The table gives the density of states near the Fermi level and defect formation energy of 16 point defects in crystals that contain arsenic, all of which I computed at the PBE level using the unnamed plane-wave code.

```
crystal      crystal structure                                                      defect  DOS within 0.4 eV of the Fermi level (states/eV per atom)  defect formation energy (eV)
MnCuAs                    Pnma                         Cu-on-As antisite, cell of 24 atoms                                                       0.61                           0.5
Ca3VAs2C                 P-6m2                                As vacancy, cell of 27 atoms                                                       0.60                           0.6
CoAs                      Pnma                                As vacancy, cell of 31 atoms                                                       0.58                           1.7
In6Sb2As3P                P3m1           As-on-In antisite (site 1 of 6), cell of 36 atoms                                                       0.49                           0.3
Nb4AsP3                     C2                   P vacancy (site 1 of 2), cell of 31 atoms                                                       0.41                           4.3
WAs2                      C2/m                                 W vacancy, cell of 35 atoms                                                       0.40                           0.5
LaAs                 rock salt                                La vacancy, cell of 31 atoms                                                       0.38                           6.5
Mg2Sn2As3                  R3m                  Sn vacancy (3-fold site), cell of 27 atoms                                                       0.35                           0.8
TaNbAsP                   Imm2                                 P vacancy, cell of 35 atoms                                                       0.33                           4.4
Ta2AsP                    Imm2  As-on-Ta antisite (next to 2 As and 4 P), cell of 36 atoms                                                       0.29                           3.7
ScBAs2                      Cm                            O interstitial, cell of 37 atoms                                                       0.25                          −2.7
LaOs4As12                 Im-3                         Os-on-As antisite, cell of 34 atoms                                                       0.22                           2.4
Al5GaAs6                  C2/m                           As interstitial, cell of 37 atoms                                                       0.22                           1.5
Ga2AsN                     R3m                           Cu interstitial, cell of 29 atoms                                                       0.17                           1.2
Al2Ga2AsPN2                 P2                          Ga-on-P antisite, cell of 32 atoms                                                       0.15                           1.6
Ga2SbAs                    R3m                                Sb vacancy, cell of 51 atoms                                                       0.11                           2.2
```

The La vacancy in LaAs shows the highest defect formation energy in the table, 6.5 eV, while the O interstitial in ScBAs2 shows the lowest, −2.7 eV. I find no clear relation between the defect formation energy and the density of states near the Fermi level in this set. Defect energies are given for neutral defects, with atoms exchanged with the pure elements.